We calculated the lattice parameters c of 6 crystals of space group Ama2 that contain tungsten with MACE-MPA-0 as implemented in MACE 0.3.16, and the values are collected in the table. The values of mean atomic mass were taken from the formulas and were not part of the computed results.

```
crystal	mean atomic mass (u)	c (Å)
TaW3	183.1	7.21
W3Mo	161.9	7.13
TiW3	149.8	7.13
WMo	139.9	7.12
Fe3RuW2	106.0	4.82
AlWMo2	100.7	7.03
```

The largest lattice parameter c in the set belonged to TaW3, at 7.21 Å, while Fe3RuW2 had the smallest lattice parameter c, at 4.82 Å. The lattice parameter c tended to be larger where the mean atomic mass was higher, with some exceptions. For Fe3RuW2 and AlWMo2, the relation was reversed: Fe3RuW2 had the higher mean atomic mass (106.0 u, compared with 100.7 u), yet its lattice parameter c (4.82 Å) was smaller than that of AlWMo2 (7.03 Å).